## The density and mean nearest-neighbour distance of crystals of three elements

Calculations with rigid-ion Morse in LAMMPS supplied the density and mean nearest-neighbour distance for the 13 crystals of three elements listed here. Mean atomic masses follow from the chemical formulas and are therefore not computed quantities.

```
crystal,structure,mean atomic mass (u),density (g/cm³),mean nearest-neighbour distance (Å)
ZrSiO4,Pmc2_1,31,2.90,1.7469
MgZn2O3,I4/mmm,34,6.10,2.0830
TiSi2O6,C2,22,2.57,1.6168
Mg2SiO4,Pbam,20,3.56,1.8599
Mg6ZnO7,R-3m,23,4.05,2.1134
Mg3SiO5,P4/nmm,20,3.12,1.7970
MgZn2O3,I-4m2,34,4.76,1.9680
SiGeO4,P2,27,3.16,1.6310
Si3SnO8,Pmm2,28,4.95,1.8322
Sr3Ca2O5,C2/m,42,4.51,2.4575
TiSiO4,F222,23,2.38,1.6613
CaSiO3,cubic perovskite,23,3.99,1.9719
TiSnO4,P2_1/c,38,6.08,1.9800
```

Among these crystals, Sr3Ca2O5 has the largest mean nearest-neighbour distance, at 2.4575 Å, and TiSi2O6 the smallest, at 1.6168 Å. There is a general tendency for the mean nearest-neighbour distance to be larger where the density is higher. The tendency does not hold everywhere. For Si3SnO8, the density is 4.95 g/cm³, above the 4.05 g/cm³ of Mg6ZnO7, but the mean nearest-neighbour distance of Si3SnO8, 1.8322 Å, is smaller than that of Mg6ZnO7, 2.1134 Å.